The lattice parameter a, transverse speed of sound and elastic constant C11 of crystals of space group P-43m, as calculated

All values in the table come from MACE-MPA-0+D3(BJ) calculations in MACE, and they cover the lattice parameter a, transverse speed of sound and elastic constant C11 of 14 crystals of space group P-43m.

\begin{tabular}{lrrr}
\hline
crystal & a (Å) & transverse speed of sound (km/s) & C11 (GPa) \\
\hline
Al4AsP3 & 5.49 & 3.9 & 133.4 \\
Al4AsN3 & 4.65 & 3.7 & 213.9 \\
Hf3SiO8 & 5.00 & 3.2 & 411.5 \\
Al4Sb3As & 6.01 & 2.6 & 87.7 \\
In4PN3 & 5.20 & 2.4 & 142.6 \\
Hf3SnO8 & 5.11 & 2.2 & 389.7 \\
In4As3P & 6.07 & 2.0 & 78.0 \\
NaCaIn3P4 & 6.17 & 2.0 & 75.0 \\
Hf3TiO8 & 5.05 & 2.0 & 412.3 \\
GaIn3Sb4 & 6.42 & 1.8 & 61.2 \\
In4Sb3P & 6.37 & 1.8 & 61.0 \\
NaSrIn3P4 & 6.27 & 1.7 & 69.6 \\
NbAg3Se4 & 6.13 & 1.4 & 52.0 \\
NbAu3Se4 & 5.92 & 1.2 & 56.4 \\
\hline
\end{tabular}

Broadly speaking, a crystal with a higher elastic constant C11 has a smaller lattice parameter a, but the pattern is not strict. NaCaIn3P4 and NbAu3Se4 go the other way. The elastic constant C11 is 75.0 GPa for NaCaIn3P4 and 56.4 GPa for NbAu3Se4, so higher for NaCaIn3P4, but the lattice parameter a of NaCaIn3P4 is larger, 6.17 Å against 5.92 Å. Comparing GaIn3Sb4 with NbAg3Se4 also breaks the pattern. With 61.2 GPa, GaIn3Sb4 has the higher elastic constant C11 of the two (against 52.0 GPa for NbAg3Se4), while its lattice parameter a of 6.42 Å is larger than the 6.13 Å of NbAg3Se4.